The table collects HSE06+D3 results from VASP for the density, mean nearest-neighbour distance and minimum direct gap of 16 crystals of space group R3m. The calculations do not produce the mean atomic mass, which follows from the chemical formula.

| crystal | mean atomic mass (u) | density (g/cm³) | mean nearest-neighbour distance (Å) | minimum direct gap (eV) |
|---|---|---|---|---|
| CSO | 20.0 | 1.5 | 1.29 | 6.37 |
| CuCN | 29.9 | 2.7 | 1.38 | 4.41 |
| TeCO | 51.9 | 2.9 | 1.41 | 4.15 |
| AgCN | 44.6 | 3.7 | 1.45 | 5.22 |
| MoH3F3 | 22.3 | 4.5 | 1.77 | 4.70 |
| GaSe | 74.3 | 4.9 | 2.45 | 1.89 |
| InSe | 96.9 | 5.3 | 2.64 | 1.22 |
| InBiS3 | 84.0 | 5.7 | 2.65 | 1.90 |
| AuCN | 74.3 | 6.0 | 1.41 | 4.58 |
| InBi3S6 | 93.4 | 6.1 | 2.71 | 1.60 |
| Sb2TeSe2 | 105.8 | 6.2 | 2.89 | 0.65 |
| Mo4Se7S | 80.7 | 6.7 | 2.46 | 1.89 |
| InBiSe3 | 112.1 | 6.8 | 2.78 | 1.38 |
| MoSe2 | 84.6 | 7.0 | 2.51 | 2.04 |
| InBiTe3 | 141.3 | 7.1 | 2.99 | 1.25 |
| WS2 | 82.7 | 7.6 | 2.39 | 2.42 |

The minimum direct gap ranges from 0.65 eV for Sb2TeSe2 to 6.37 eV for CSO. A larger minimum direct gap largely goes together with a lower mean atomic mass, though not for every pair of crystals.

MoSe2 departs from this trend: its minimum direct gap is larger than that of GaSe (2.04 eV against 1.89 eV), yet its mean atomic mass is higher (84.6 u against 74.3 u). For the 5 crystals that contain carbon, we find a mean minimum direct gap of 4.95 eV. The remaining crystals average 1.90 eV. Along CuCN 4.41 eV, AgCN 5.22 eV, AuCN 4.58 eV, one element descends its group, while the minimum direct gap follows no consistent direction.